A survey of band gap, ionisation energy and electron affinity in films with (11-20) faces that contain nitrogen

For 12 films with (11-20) faces that contain nitrogen we collect here the band gap, ionisation energy and electron affinity, obtained from calculations with PBE in CP2K.

| crystal | crystal structure | film | band gap (eV) | ionisation energy (eV) | electron affinity (eV) |
|---|---|---|---|---|---|
| Ga5In3Sb2N10(11-20) | – | 8 Å, Sb at the surface | 1.357 | 4.99 | 3.6 |
| Al5Ga2N7(11-20) | – | 11 Å, Ga at the surface | 2.596 | 6.05 | 3.4 |
| MgSiN2(11-20) | P3m1 | 4.7 Å | 1.480 | 5.23 | 3.7 |
| BN(11-20) | wurtzite | 10.2 Å | 4.038 | 6.69 | 2.7 |
| AlBPN(11-20) | P3m1 | 11.1 Å | 1.560 | 5.06 | 3.5 |
| ZnSiN2(11-20) | P3m1 | 6.2 Å | 1.405 | 5.51 | 4.1 |
| ScAlN2(11-20) | P3m1 | 6.7 Å | 2.270 | 4.31 | 2.0 |
| AlGaIn2N4(11-20) | P3m1 | 6.7 Å | 1.014 | 5.50 | 4.5 |
| Hf2SN2(11-20) | P6_3/mmc | 7.2 Å | 1.868 | 6.42 | 4.6 |
| AlBN2(11-20) | P3m1 | 4.3 Å | 1.914 | 5.00 | 3.1 |
| AlN(11-20) | – | 11 Å, Al at the surface | 2.955 | 5.83 | 2.9 |
| InN(11-20) | wurtzite | 5.4 Å | 0.390 | 5.24 | 4.8 |

As a rule, crystals with a larger electron affinity tend to have a smaller band gap, though the tendency is not strict. The tendency breaks down for Hf2SN2(11-20) and Ga5In3Sb2N10(11-20): Hf2SN2(11-20) has the larger electron affinity of the two (4.6 eV against 3.6 eV), yet its band gap (1.868 eV) is larger than that of Ga5In3Sb2N10(11-20) (1.357 eV). In this set, no crystal exceeds BN(11-20) in band gap (4.038 eV), and none falls below InN(11-20) (0.390 eV). If we separate out the 3 crystals that contain indium, their mean band gap comes to 0.920 eV, while the rest average 2.232 eV.